Crystals that contain nitrogen: minimum direct gaps

For 8 crystals that contain nitrogen I calculated the minimum direct gaps with PBEsol+D3, using SIESTA, and collected the results below. The geometries used here were relaxed with r2SCAN first. Mean atomic mass is listed for reference. It follows from the formula.

\begin{tabular}{lrrr}
\hline
crystal & structure & minimum direct gap (eV) & mean atomic mass (u) \\
\hline
Al2PN & P-4m2 & 1.6 & 24.74 \\
Mg2Ge2N3Cl3 & R3 & 1.7 & 34.22 \\
Al2InN3 & Cmc2\_1 & 1.6 & 35.13 \\
Zn2Ge2N3Cl3 & R3 & 1.1 & 42.44 \\
AlGa4P4N & R3m & 0.2 & 44.38 \\
Ga3InN4 & R3m & 0.6 & 47.50 \\
Ga2InN3 & R3 & 0.9 & 49.38 \\
Cd2Ge2N3Cl3 & R3 & 1.0 & 51.85 \\
\hline
\end{tabular}

Of all the crystals here, AlGa4P4N has the smallest minimum direct gap, 0.2 eV, and Mg2Ge2N3Cl3 the largest, 1.7 eV. As a rule, though with exceptions, the minimum direct gap is smaller where the mean atomic mass is higher.

This does not hold for Cd2Ge2N3Cl3 and AlGa4P4N, though: the mean atomic mass of Cd2Ge2N3Cl3 is higher (51.85 u compared with 44.38 u), yet its minimum direct gap is larger than that of AlGa4P4N (1.0 eV compared with 0.2 eV). For the 3 crystals that contain gallium, the minimum direct gap averages 0.6 eV. The others average 1.4 eV. Keep in mind that some of these crystals exist only on paper. Calculations of this kind don't show which ones can be made.